## Calculated volume per atom, formation energy and density for crystals that contain oxygen

The table below lists volume per atom, formation energy and density for 8 crystals that contain oxygen, calculated with MACE-MPA-0 in MACE. The mean atomic mass requires no calculation of the kind described here. It is fixed by the formula.

| crystal | structure | volume per atom (Å³) | formation energy (eV/atom) | mean atomic mass (u) | density (g/cm³) |
|---|---|---|---|---|---|
| LaNbPb2S2O4 | Pmm2 | 21.93 | -1.7307 | 77.43 | 5.863 |
| SnSiO4 | P4_122 | 22.56 | -2.1120 | 35.13 | 2.586 |
| YGaIn2O6 | R3 | 12.83 | -2.2333 | 48.43 | 6.269 |
| Hf2Ag2O5 | P4/mmm | 14.98 | -2.2908 | 72.52 | 8.038 |
| ZrZn2SiO6 | R3 | 10.48 | -2.4178 | 34.61 | 5.481 |
| In8Te3SO8 | P4/mmm | 17.48 | -1.0277 | 73.07 | 6.940 |
| ZrTiGe2O6 | Amm2 | 13.78 | -2.3437 | 38.03 | 4.585 |
| ZrHf2O6 | Immm | 11.07 | -3.5896 | 60.47 | 9.073 |

A larger volume per atom mostly goes together with a higher formation energy in this table. Against the tendency, SnSiO4 shows a larger volume per atom than In8Te3SO8 (22.56 Å³ against 17.48 Å³) together with a lower formation energy (-2.1120 eV/atom against -1.0277 eV/atom). Averaged over the 3 crystals that contain zirconium, the volume per atom is 11.78 Å³, against 17.96 Å³ for the remaining crystals. Among these crystals the volume per atom is largest for SnSiO4 (22.56 Å³) and smallest for ZrZn2SiO6 (10.48 Å³).